Below are 8 point defects in crystals that contain oxygen with their maximum atomic spin moment and maximum gap near the Fermi level. All values were calculated with mBJ using VASP. The structures used here come from an earlier relaxation with PBE.

```
crystal	crystal structure	defect	max. spin moment of an atom (μB)	max. gap near the Fermi level (eV)
TiSnPb2O6	I4mm	16.7% F	0.38	1.78
WTeO6	R-3	Ta-doped, +1% biaxial strain in the (0001) plane, cell of 32 atoms	0.09	2.11
AlGaO3	R32	Pb-doped, cell of 40 atoms	0.26	2.14
Zn2SiO4	I-42d	Au-doped, cell of 28 atoms	0.55	2.34
Mg3ZnO4	Pm-3m	H interstitial, cell of 33 atoms	0.26	2.59
Li2ZrTeO6	R3	Nb-doped, cell of 40 atoms	0.30	3.32
Hf2SiGeO8	I-4	Ta-doped, cell of 24 atoms	0.84	3.70
Zr3HfO8	Amm2	Li interstitial, cell of 25 atoms	0.16	4.43
```

In this table, the maximum gap near the Fermi level and the maximum atomic spin moment don't seem to be related in any clear way. Among these, the Li interstitial in Zr3HfO8 has the largest maximum gap near the Fermi level (4.43 eV) and TiSnPb2O6 with 16.7% F has the smallest maximum gap near the Fermi level (1.78 eV).